# Calculated values: product of resistivity and mean free path, density and formation energy of crystals of three elements

This table gives calculated product of resistivity and mean free path, density and formation energy for 13 crystals of three elements. The calculations used PBEsol and were run in VASP. As a quantity determined by the formula, the mean atomic mass is not among the calculated results.

```
crystal   structure  mean atomic mass (u)  resistivity × mean free path (×10⁻¹⁶ Ω m²)  density (g/cm³)  formation energy (eV/atom)
NiCu2Pt         R3m                    95                                         7.3           12.864                       -0.01
Al2Cu3Ag       P3m1                    59                                         9.4            7.160                       -0.04
TiWC2          Pmm2                    64                                         8.5           10.176                       -0.15
Li2InAg       F-43m                    59                                         9.6            5.768                       -0.31
TiTaAl2        Pmmm                    71                                        10.0            7.321                       -0.33
Al3PtRu2       Cmmm                    80                                        15.3            9.880                       -0.87
Co2NiAg         R3m                    71                                         7.4            9.788                        0.22
NbAl2Ru3     P4/mmm                    75                                        12.8            8.887                       -0.59
Ta2AlRu      I4/mmm                   122                                         7.4           12.900                       -0.18
ScMn2S3        Immm                    42                                        17.1            4.217                       -0.99
TiNbCu2        Pmmm                    67                                         6.7            7.910                        0.01
NiPtSi3        P3m1                    68                                         9.2            7.886                       -0.34
TiMoN          P3m1                    53                                        11.3            7.302                       -1.00
```

There is a general tendency for the product of resistivity and mean free path to be smaller when the formation energy is higher. The tendency does not hold for Al2Cu3Ag and Ta2AlRu: Al2Cu3Ag has the higher formation energy of the two, -0.04 eV/atom against -0.18 eV/atom, but its product of resistivity and mean free path, 9.4 ×10⁻¹⁶ Ω m², is larger than that of Ta2AlRu, 7.4 ×10⁻¹⁶ Ω m². A mean product of resistivity and mean free path of 7.8 ×10⁻¹⁶ Ω m² is found for the 3 crystals that contain copper, against 10.9 ×10⁻¹⁶ Ω m² for all others in the table. In terms of formation energy, ScMn2S3 (-0.99 eV/atom) and TiMoN (-1.00 eV/atom) are almost indistinguishable. Their product of resistivity and mean free path, however, is 17.1 ×10⁻¹⁶ Ω m² and 11.3 ×10⁻¹⁶ Ω m² respectively.